### Point defects in crystals that contain nitrogen: calculated change in volume per atom, maximum gap near the Fermi level and distance to the site's neighbours

What follows is a table of 10 point defects in crystals that contain nitrogen with their change in volume per atom, maximum gap near the Fermi level and distance to the site's neighbours, each value calculated with r2SCAN in VASP.

```
crystal   crystal structure                      defect  change in volume (%)  max. gap near the Fermi level (eV)  mean distance to neighbours (Å)
AlBN2                  P3m1  Be-doped, cell of 36 atoms                  1.38                                4.93                            1.623
GaB2N3                 Imm2   C-doped, cell of 30 atoms                  0.83                                3.15                            1.626
SiGe5N8                  Pm                     12.5% O                  3.31                                1.66                            1.889
InAlN2                 P3m1  Ga-doped, cell of 36 atoms                 -1.88                                0.99                            1.947
Ge3Sn3N8               R-3m  Al-doped, cell of 28 atoms                 -2.70                                1.13                            2.042
NaNO3                  R-3c                     8.33% F                  2.35                                1.52                            2.095
Sc3AlN4              I4/mmm  Si-doped, cell of 32 atoms                  0.91                                1.03                            2.150
AlIn5N6                  R3                     16.7% O                  1.49                                0.24                            2.164
Sc3InN4                P2/c  Hg-doped, cell of 32 atoms                  0.70                                1.28                            2.403
BaHfN2               P4/nmm  Ge-doped, cell of 32 atoms                  4.41                                0.45                            2.559
```

The maximum gap near the Fermi level tends to move opposite to the distance to the site's neighbours, in the sense that crystals whose distance to the site's neighbours is larger mostly have a smaller maximum gap near the Fermi level. Hg-doped Sc3InN4 and Ga-doped InAlN2 go against the trend. With a distance to the site's neighbours of 2.403 Å, Hg-doped Sc3InN4 lies above Ga-doped InAlN2 at 1.947 Å, while its maximum gap near the Fermi level is larger, at 1.28 eV against 0.99 eV. Of all the crystals in the table, Be-doped AlBN2 has the largest maximum gap near the Fermi level, at 4.93 eV, while AlIn5N6 with 16.7% O has the smallest, at 0.24 eV.